### Calculated gap between filled and empty levels and outward shift of the neighbours across point defects in crystals that contain molybdenum

The gap between filled and empty levels and outward shift of the neighbours of 11 point defects in crystals that contain molybdenum fill the table below. None of these numbers is measured. VASP computes them all with PBE+D3(BJ).

```
crystal	crystal structure	defect	gap between filled and empty levels (eV)	mean outward shift of neighbours (Å)
WMoSe4	P-3m1	W-on-Mo antisite, cell of 36 atoms	0.805	0.003
Mo4Te2Se5S	Pm	S-on-Te antisite (site 1 of 2), cell of 24 atoms	0.577	-0.051
WMo3Se4S4	P3m1	Se-on-S antisite (site 2 of 4), cell of 36 atoms	0.491	0.041
Mo2TeSe3	Pmm2	Se vacancy (site 3 of 3), cell of 23 atoms	0.079	-0.040
W2Mo2SeS7	Pm	S-on-Mo antisite (next to 6 S), cell of 24 atoms	0.042	0.021
Mo2Se3S	P3m1	Mo vacancy (next to 6 Se), cell of 23 atoms	0.000	-0.081
WMo3S8	P-6m2	W vacancy, cell of 47 atoms	0.000	-0.003
Mo4TeSe4S3	Pm	Mo vacancy (next to 3 S, 1 Se and 2 Te), cell of 23 atoms	0.000	-0.064
WMoTeS3	P3m1	Te-on-Mo antisite (next to 3 S and 3 Te), cell of 36 atoms	0.000	0.229
W2Mo2Se7S	P3m1	S-on-W antisite (next to 3 S and 3 Se), cell of 36 atoms	0.000	0.066
WMo3Se2S6	P-6m2	S-on-Mo antisite (site 2 of 2), cell of 36 atoms	0.000	0.051
```

The gap between filled and empty levels and the outward shift of the neighbours show no clear relation in this table. No crystal here has an outward shift of the neighbours above that of the Te-on-Mo antisite in WMoTeS3, 0.229 Å, and none falls below that of the Mo vacancy in Mo2Se3S, -0.081 Å. On average, the outward shift of the neighbours comes to 0.058 Å for the 7 crystals that contain tungsten and to -0.059 Å for the rest.